### Minimum direct gap, mean nearest-neighbour distance and layer spacing in a set of sheets that contain sulfur

For 8 sheets that contain sulfur, the minimum direct gap, mean nearest-neighbour distance and layer spacing were calculated with PBE+D3(BJ), using GPAW, and the results are collected in the following table.

| crystal | form | minimum direct gap (eV) | mean nearest-neighbour distance (Å) | layer spacing (Å) |
|---|---|---|---|---|
| WTeS | parallel, S over W | 0.60 | 2.52 | 6.4225 |
| PtSeS | turned 180°, Se over S | 1.01 | 2.44 | 6.1233 |
| WSeS | parallel, Se over W | 1.10 | 2.45 | 6.2620 |
| MoSeS | parallel, S over Mo | 1.11 | 2.45 | 6.1605 |
| MoS2 | parallel, S over a hollow | 1.68 | 2.40 | 6.0239 |
| Ga2SeS | turned 180°, S over Ga | 1.75 | 2.42 | 7.8882 |
| WS2 | turned 180°, S over W | 1.89 | 2.41 | 6.0891 |
| Al2SeS | parallel, Se over Al | 2.55 | 2.39 | 8.0241 |

Al2SeS shows the largest minimum direct gap in the table (2.55 eV), while the smallest belongs to WTeS (0.60 eV). A tendency can be seen in the table: a larger minimum direct gap mostly comes with a smaller mean nearest-neighbour distance. Compare MoSeS with PtSeS. The minimum direct gap is larger for MoSeS (1.11 eV, against 1.01 eV), while the mean nearest-neighbour distance of MoSeS is larger (2.45 Å, against 2.44 Å).